# Results for crystals that contain silicon: Poisson's ratio and Young's modulus

The table gives Poisson's ratio and Young's modulus for 20 crystals that contain silicon, calculated with PBE in VASP.

| crystal | structure | Poisson's ratio | Young's modulus (GPa) |
|---|---|---|---|
| KAgSiF6 | F-43m | 0.3841 | 27.19 |
| Ni3Si2Ge | Pmmn | 0.3390 | 152.24 |
| ZrVSi2 | Pmmm | 0.3265 | 137.48 |
| Sc2TiSiO7 | Cm | 0.3217 | 150.96 |
| NiIrSi2 | Pmc2_1 | 0.3156 | 202.48 |
| HfPtRuSi2 | I-4m2 | 0.3102 | 226.61 |
| HfTi2Si3C6 | P31m | 0.3081 | 198.59 |
| SiTeO4 | Cmmm | 0.3032 | 224.62 |
| MnCo2Si | Heusler | 0.2864 | 282.31 |
| SiGeSn2O8 | Immm | 0.2742 | 275.30 |
| Zn3Si2GeN6 | P31m | 0.2711 | 216.75 |
| TiSi2GeN4O2 | P1 | 0.2554 | 147.76 |
| BeCdSi2P4 | I-4 | 0.2419 | 128.77 |
| Si7Sn | I-42m | 0.2193 | 133.48 |
| Si9Pb | I-4 | 0.2182 | 131.46 |
| Si9C | I-4 | 0.2133 | 178.24 |
| Si9Ge | I-4 | 0.2117 | 148.78 |
| Si2N2O | Imm2 | 0.2103 | 214.45 |
| SiSe2 | I-42d | 0.2041 | 34.52 |
| Si2SnC3 | Imm2 | 0.1862 | 336.89 |

KAgSiF6 has the highest Poisson's ratio in the table, at 0.3841, and Si2SnC3 the lowest, at 0.1862. The Poisson's ratio and the Young's modulus appear unrelated across this table. The 3 crystals that contain tin have a mean Poisson's ratio of 0.2266. The others average 0.2777.